### Table of bulk modulus and mean nearest-neighbour distance for crystals of space group Pmmm

Here are 11 crystals of space group Pmmm with their bulk modulus and mean nearest-neighbour distance. The values were calculated with PBEsol, using VASP 6.6.1.

| crystal | bulk modulus (GPa) | mean nearest-neighbour distance (Å) |
|---|---|---|
| CsPbIBrCl | 21.09 | 3.150 |
| Pb4Te2SeS | 49.32 | 3.103 |
| LiLaCdSb2 | 52.83 | 2.988 |
| LiLaCdAs2 | 64.56 | 2.792 |
| LiLaCdP2 | 70.39 | 2.624 |
| AlCoCu | 137.48 | 2.369 |
| YSc3In2N6 | 191.68 | 2.284 |
| YSc2AlN4 | 204.26 | 2.173 |
| HfGeSn2O8 | 205.11 | 2.004 |
| TiSiO4 | 248.51 | 1.836 |
| CoIrRuW | 344.84 | 2.633 |

The mean nearest-neighbour distance and the bulk modulus mostly move in opposite directions here, with a larger mean nearest-neighbour distance usually meaning a lower bulk modulus. Compare CoIrRuW with YSc3In2N6: the mean nearest-neighbour distance is 2.633 Å for CoIrRuW and 2.284 Å for YSc3In2N6, so CoIrRuW has the larger mean nearest-neighbour distance. Even so, its bulk modulus of 344.84 GPa is higher than the 191.68 GPa of YSc3In2N6.

CoIrRuW has the highest bulk modulus in the table, at 344.84 GPa. The lowest bulk modulus belongs to CsPbIBrCl, at 21.09 GPa. If you separate out the 3 crystals that contain cadmium, their mean bulk modulus is 62.59 GPa, compared with 175.29 GPa for the rest.